Table of lattice parameter b, mean nearest-neighbour distance and density for crystals of space group P1

The table below lists the lattice parameter b, mean nearest-neighbour distance and density of 14 crystals of space group P1, calculated with SevenNet-0+D3(BJ) in SevenNet 0.13.0. The column for mean atomic mass needs no calculation, since it follows from the chemical formula.

```
crystal	b (Å)	mean atomic mass (u)	mean nearest-neighbour distance (Å)	density (g/cm³)
ZnBe2Cd3O6	5.6488	43.1	1.825	5.97
ZnBe2Cd3Te6	7.5099	98.9	2.532	5.73
Al3Ga4As7	6.9492	63.2	2.450	4.59
Mg4SiGe2SnN8	5.5653	31.3	1.892	4.34
Bi3As5O12	5.3931	59.7	1.853	6.09
AlIn2Se3	6.7969	82.3	2.510	4.86
SbI3Cl7F	7.1627	64.1	2.361	3.36
Zn4Si3GeN8	5.2971	33.2	1.826	5.19
ZnBe2Cd3Se6	7.0076	74.5	2.358	5.34
CdSiGeSnO7	5.5309	40.3	1.767	5.27
SiGe3N4O2	5.4153	33.4	1.739	4.16
SbI3Cl3F5	6.3545	58.7	2.132	3.67
ZnBe2Cd3S6	6.6601	51.1	2.230	4.27
TaNbO5	7.2069	50.6	1.934	6.37
```

As a rule, though with some exceptions, the crystals with the larger mean nearest-neighbour distances also have the larger lattice parameters b. For AlIn2Se3 (mean nearest-neighbour distance 2.510 Å, lattice parameter b 6.7969 Å) and TaNbO5 (mean nearest-neighbour distance 1.934 Å, lattice parameter b 7.2069 Å), the tendency fails: the larger mean nearest-neighbour distance belongs to AlIn2Se3, yet its lattice parameter b is smaller. Likewise, Bi3As5O12 has a larger mean nearest-neighbour distance than ZnBe2Cd3O6 (1.853 Å and 1.825 Å), and yet the lattice parameter b of Bi3As5O12, 5.3931 Å, is smaller than that of ZnBe2Cd3O6, 5.6488 Å. The 4 crystals that contain germanium have a mean lattice parameter b of 5.4521 Å, and the others one of 6.6690 Å.